Table of mean nearest-neighbour distance and Debye temperature for crystals that contain aluminium

The table below lists mean nearest-neighbour distance and Debye temperature for 8 crystals that contain aluminium. These are calculated values, obtained with PET-MAD-S 1.6 using UPET.

```
crystal,structure,mean nearest-neighbour distance (Å),elastic Debye temperature (K)
Th3Al2,P4/mbm,3.0038,169.12
AlGa4Sb5,I-4m2,2.6608,247.08
Al2In2Sb2AsP,Pm,2.5596,261.68
Mg2AlAgS4,Aem2,2.3335,309.01
HfZn3AlGa2,P1,2.7534,326.92
Al2In3P5,R3m,2.4383,349.64
AlB2As3,I-4m2,2.1674,529.51
Li2AlCuN2,Pmn2_1,1.9446,691.01
```

- The largest mean nearest-neighbour distance in the table belongs to Th3Al2 (3.0038 Å), and the smallest to Li2AlCuN2 (1.9446 Å).
- If you compare mean nearest-neighbour distances and Debye temperatures, the crystals with the larger mean nearest-neighbour distances mostly have the lower Debye temperatures.
- An example that does not fit is HfZn3AlGa2 against Al2In2Sb2AsP: 2.7534 Å against 2.5596 Å in mean nearest-neighbour distance, but 326.92 K against 261.68 K in Debye temperature, so the Debye temperature of HfZn3AlGa2 is higher.